### Band gaps of crystals of space group P321

9 crystals of space group P321. Columns: band gaps. Values calculated with PBEsol, run in CP2K. Input structures: relaxed with r2SCAN. Mean atomic mass: taken from the formula, not computed.

| crystal | band gap (eV) | mean atomic mass (u) |
|---|---|---|
| Na2LiF6 | 0.00 | 19 |
| SiGeO4 | 3.84 | 27 |
| LiCu2F6 | 0.00 | 28 |
| TiGeO4 | 3.75 | 31 |
| SnCO4 | 1.00 | 32 |
| SnSiO4 | 2.51 | 35 |
| LiIn2F6 | 0.00 | 39 |
| HfGeO4 | 3.86 | 53 |
| LiAu2F6 | 0.00 | 57 |

Mean atomic mass and band gap show no consistent trend here. Crystals that contain germanium: 3, mean band gap 3.82 eV. All others: mean 0.58 eV.